The table below lists the Fermi velocity and volume per atom of 10 crystals of two elements, all calculated with PBEsol in VASP.

| crystal | mean Fermi velocity (×10⁵ m/s) | volume per atom (Å³) |
|---|---|---|
| Co3W (Cu3Au type) | 2.3 | 11.180 |
| GaRu3 (Fm-3m) | 2.3 | 13.664 |
| V3Ag (Cu3Au type) | 2.4 | 13.949 |
| AuPd2 (CdI2 type) | 2.8 | 15.353 |
| AuPt3 (Cu3Au type) | 4.1 | 15.469 |
| GdIr3 (Cu3Au type) | 4.3 | 16.224 |
| TaRu (R-3m) | 4.3 | 15.725 |
| LaGa3 (Cu3Au type) | 5.9 | 21.223 |
| PtSb (zinc blende) | 8.1 | 26.006 |
| SiGe2 (I4/mmm) | 12.0 | 17.364 |

Of all the crystals in the table, PtSb has the largest volume per atom, 26.006 Å³, and Co3W the smallest, 11.180 Å³. If we compare two crystals, the one with the larger volume per atom will in most cases also have the higher Fermi velocity. LaGa3 and SiGe2 go against this. Although LaGa3 has the larger volume per atom of the two (21.223 Å³ and 17.364 Å³), its Fermi velocity of 5.9 ×10⁵ m/s is lower than the 12.0 ×10⁵ m/s of SiGe2.